We start from a table of 8 crystals that contain silicon. The columns give the band gap and formation energy, which were obtained from r2SCAN+D3(BJ) calculations run in VASP. Unlike the other columns, the mean atomic mass was not calculated with the method above but worked out from the formula.

```
crystal,structure,band gap (eV),mean atomic mass (u),formation energy (eV/atom)
SiGe7,Amm2,0.49,67,0.007
SiP,R3m,0.46,30,-0.170
SiGeS4,Pbcm,2.46,38,-0.616
SiGe11,P3m1,0.55,69,0.005
ZnSiN2,P-6m2,0.00,30,0.282
SiAs2C,Pmn2_1,0.00,47,0.531
Si2GeC,P3m1,0.00,35,0.333
Sr2Si,antifluorite,0.51,68,-0.467
```

In most rows, the band gap is smaller when the formation energy is higher. This is a tendency rather than a strict rule. A departure from this is found for SiGe7 and SiP. Although the formation energy of SiGe7 is higher (0.007 eV/atom versus -0.170 eV/atom), its band gap is larger (0.49 eV versus 0.46 eV). If we sort by formation energy, SiAs2C comes out on top with 0.531 eV/atom and SiGeS4 ends up last with -0.616 eV/atom.